Computed electron affinity, mean nearest-neighbour distance and minimum direct gap across films with (100) faces that contain fluorine

Calculations with r2SCAN in the unnamed plane-wave code give the electron affinity, mean nearest-neighbour distance and minimum direct gap of 7 films with (100) faces that contain fluorine, collected in the table below.

| crystal | crystal structure | film | electron affinity (eV) | mean nearest-neighbour distance (Å) | minimum direct gap (eV) |
|---|---|---|---|---|---|
| CaZnBiF(100) | P4/nmm | 8.4 Å | 2.44 | 2.4538 | 0.4 |
| Si3SnF(100) | – | 13 Å, H-capped, F at the surface | 5.83 | 2.1200 | 1.0 |
| BaCdPF(100) | P4/nmm | 13.1 Å | 2.27 | 2.6000 | 1.5 |
| BaAgSeF(100) | P4/nmm | 8.6 Å | 2.24 | 2.5903 | 1.6 |
| KAlBrF3(100) | – | 7 Å, Br at the surface | 2.07 | 1.9671 | 5.1 |
| KAlClF3(100) | – | 7 Å, Cl at the surface | 2.09 | 1.9359 | 6.0 |
| KAlF4(100) | – | 7 Å, F at the surface | 2.03 | 1.8444 | 7.5 |

- BaCdPF(100) tops the list for mean nearest-neighbour distance with 2.6000 Å, while KAlF4(100) comes last with 1.8444 Å.
- As a rule, the minimum direct gap falls as the mean nearest-neighbour distance rises in this table.
- BaCdPF(100) and CaZnBiF(100) go against this tendency. BaCdPF(100) has the larger mean nearest-neighbour distance (2.6000 Å against 2.4538 Å), yet its minimum direct gap is larger than that of CaZnBiF(100): 1.5 eV compared with 0.4 eV.
- A further case is BaAgSeF(100) set beside Si3SnF(100). Here the larger mean nearest-neighbour distance belongs to BaAgSeF(100), 2.5903 Å against 2.1200 Å, yet BaAgSeF(100) comes out with a minimum direct gap of 1.6 eV, which is larger than the 1.0 eV of Si3SnF(100).